Crystals that contain carbon: formation energy and mean nearest-neighbour distance

Below are the formation energy and mean nearest-neighbour distance of 12 crystals that contain carbon. The calculations used SevenNet-l3i5 as implemented in SevenNet.

```
crystal     structure  formation energy (eV/atom)  mean nearest-neighbour distance (Å)
Ta4C5            I4/m                      -0.243                               2.1912
MgSc6CdC2       Fm-3m                      -0.527                               2.4782
Ti2Ta3NbC6         Pm                      -0.753                               2.2041
TiRuCN           P3m1                      -0.392                               2.0584
TiTa2W2C5      I4/mmm                      -0.399                               2.1610
MoC           WC type                      -0.185                               2.2037
GeSiC2           P3m1                       0.083                               1.9251
Re3C             Cmcm                       0.097                               2.1679
Si3Ge2CN8          Pm                      -0.388                               1.6773
Si2CO6           C222                      -2.085                               1.4862
Hf2CN              Cm                      -1.455                               2.2723
TaMo2C3         P-6m2                      -0.176                               2.2157
```

The mean nearest-neighbour distance does not follow the formation energy in any clear way here. The calculations do not tell us if every crystal here can be made. Some of them have not been made and exist only on paper.